Data on crystals that contain oxygen: effective hole mass and effective electron mass

The effective hole mass and effective electron mass of the 6 crystals that contain oxygen in the following table are calculated values, obtained with PBE as implemented in CP2K. The mean atomic mass is fixed by the formula of each crystal and is therefore not a calculated quantity.

| crystal | structure | hole mass (mₑ) | mean atomic mass (u) | electron mass (mₑ) |
|---|---|---|---|---|
| Ca2Br2O | Cmmm | 1.08 | 51 | 0.336 |
| HfSi2GeO8 | Cmm2 | 1.75 | 36 | 0.381 |
| RbAlO2 | Pna2_1 | 1.93 | 36 | 0.384 |
| ZrSi2GeO8 | P3 | 2.54 | 29 | 0.757 |
| LiAlO2 | P4_12_12 | 2.60 | 16 | 0.474 |
| BaZr2O5 | C2/m | 3.86 | 50 | 1.031 |

There is a general tendency for the effective hole mass to be larger in crystals whose effective electron mass is larger. ZrSi2GeO8 and LiAlO2 go against this: ZrSi2GeO8 has the larger effective electron mass of the two (0.757 mₑ against 0.474 mₑ), yet its effective hole mass is smaller (2.54 mₑ against 2.60 mₑ). The effective electron mass ranges from 0.336 mₑ for Ca2Br2O up to 1.031 mₑ for BaZr2O5.